**Crystals that contain silicon compared by elastic constant C44, maximum zone-centre phonon frequency without LO shift, transverse speed of sound and Young's modulus**

The table below lists the elastic constant C44, maximum zone-centre phonon frequency without LO shift, transverse speed of sound and Young's modulus of 16 crystals that contain silicon, all calculated with GFN1-xTB in tblite.

```json
[
  {"crystal": "Si9GeSn6", "structure": "R3m", "C44 (GPa)": 15.3, "max. phonon at Γ, no LO shift (cm⁻¹)": 453.6, "transverse speed of sound (km/s)": 1.7, "Young's modulus (GPa)": 32.2},
  {"crystal": "Si3Ge6Sn5", "structure": "R3m", "C44 (GPa)": 18.2, "max. phonon at Γ, no LO shift (cm⁻¹)": 365.4, "transverse speed of sound (km/s)": 1.9, "Young's modulus (GPa)": 51.1},
  {"crystal": "SiSn", "structure": "P6_3mc", "C44 (GPa)": 18.8, "max. phonon at Γ, no LO shift (cm⁻¹)": 362.3, "transverse speed of sound (km/s)": 2.1, "Young's modulus (GPa)": 54.9},
  {"crystal": "Si5Ge4Sn3", "structure": "P3m1", "C44 (GPa)": 21.2, "max. phonon at Γ, no LO shift (cm⁻¹)": 386.2, "transverse speed of sound (km/s)": 2.6, "Young's modulus (GPa)": 74.1},
  {"crystal": "Si3Ge5Sn2", "structure": "R3m", "C44 (GPa)": 25.6, "max. phonon at Γ, no LO shift (cm⁻¹)": 348.0, "transverse speed of sound (km/s)": 2.6, "Young's modulus (GPa)": 79.0},
  {"crystal": "Si4Ge5Pb", "structure": "I-4m2", "C44 (GPa)": 36.1, "max. phonon at Γ, no LO shift (cm⁻¹)": 316.6, "transverse speed of sound (km/s)": 2.6, "Young's modulus (GPa)": 80.8},
  {"crystal": "Si6SnPb", "structure": "P-42m", "C44 (GPa)": 33.2, "max. phonon at Γ, no LO shift (cm⁻¹)": 426.1, "transverse speed of sound (km/s)": 2.7, "Young's modulus (GPa)": 75.9},
  {"crystal": "Si2Ge3Sn", "structure": "I-4m2", "C44 (GPa)": 36.0, "max. phonon at Γ, no LO shift (cm⁻¹)": 340.1, "transverse speed of sound (km/s)": 2.7, "Young's modulus (GPa)": 82.6},
  {"crystal": "Si4GeSn", "structure": "I-4m2", "C44 (GPa)": 36.5, "max. phonon at Γ, no LO shift (cm⁻¹)": 454.8, "transverse speed of sound (km/s)": 3.0, "Young's modulus (GPa)": 85.0},
  {"crystal": "Si3Sn", "structure": "P-4m2", "C44 (GPa)": 38.5, "max. phonon at Γ, no LO shift (cm⁻¹)": 454.8, "transverse speed of sound (km/s)": 3.1, "Young's modulus (GPa)": 86.4},
  {"crystal": "Si6GeSn", "structure": "R3m", "C44 (GPa)": 35.4, "max. phonon at Γ, no LO shift (cm⁻¹)": 453.0, "transverse speed of sound (km/s)": 3.4, "Young's modulus (GPa)": 96.3},
  {"crystal": "CoSi", "structure": "P2_13", "C44 (GPa)": 64.9, "max. phonon at Γ, no LO shift (cm⁻¹)": 409.7, "transverse speed of sound (km/s)": 3.4, "Young's modulus (GPa)": 198.1},
  {"crystal": "Si8GeSn", "structure": "R3m", "C44 (GPa)": 32.5, "max. phonon at Γ, no LO shift (cm⁻¹)": 466.0, "transverse speed of sound (km/s)": 3.5, "Young's modulus (GPa)": 97.0},
  {"crystal": "TaSi5C6", "structure": "P31m", "C44 (GPa)": 71.8, "max. phonon at Γ, no LO shift (cm⁻¹)": 742.5, "transverse speed of sound (km/s)": 4.2, "Young's modulus (GPa)": 213.4},
  {"crystal": "Si5PbC6", "structure": "P3m1", "C44 (GPa)": 96.3, "max. phonon at Γ, no LO shift (cm⁻¹)": 881.2, "transverse speed of sound (km/s)": 4.9, "Young's modulus (GPa)": 289.4},
  {"crystal": "TiSi5N8", "structure": "R-3m", "C44 (GPa)": 150.7, "max. phonon at Γ, no LO shift (cm⁻¹)": 775.7, "transverse speed of sound (km/s)": 6.4, "Young's modulus (GPa)": 395.7}
]
```

In most cases, the crystal with the higher elastic constant C44 also has the higher Young's modulus. A counterexample is found in Si4Ge5Pb and Si8GeSn: 36.1 GPa against 32.5 GPa in elastic constant C44, so Si4Ge5Pb has the higher elastic constant C44, but 80.8 GPa against 97.0 GPa in Young's modulus, so its Young's modulus is lower. The 11 crystals that contain tin have a mean elastic constant C44 of 28.3 GPa, the others one of 84.0 GPa.